## On the elastic constant C44, mean nearest-neighbour distance and longitudinal speed of sound of elemental crystals

Using SevenNet with SevenNet-0, the elastic constant C44, mean nearest-neighbour distance and longitudinal speed of sound were computed for 15 elemental crystals. The table below summarises the results.

```
crystal	structure	C44 (GPa)	mean nearest-neighbour distance (Å)	longitudinal speed of sound (km/s)
Si	diamond	58	2.37	8.524
Fe	hcp	93	2.41	5.410
Fe	bcc	110	2.46	4.593
Co	hcp	68	2.47	4.252
Fe	fcc	139	2.47	3.526
Ni	hcp	70	2.48	6.044
Mn	fcc	81	2.48	6.085
Ge	diamond	10	2.49	3.395
As	Pm-3m	22	2.73	4.813
W	bcc	23	2.76	4.266
Al	fcc	24	2.86	6.366
Sn	diamond	13	2.88	3.127
Ag	fcc	21	2.95	3.364
Sb	Pm-3m	12	3.11	3.387
Bi	Pm-3m	10	3.28	2.674
```

For the 3 crystals in the table that contain iron, the elastic constant C44 averaged 114 GPa. The remaining crystals averaged 34 GPa. On the whole, where the elastic constant C44 was higher, the mean nearest-neighbour distance was smaller. This tendency did not hold for Fe (fcc) and Si. Although Fe (fcc) had the higher elastic constant C44 (139 GPa against 58 GPa), its mean nearest-neighbour distance of 2.47 Å was larger than the 2.37 Å of Si.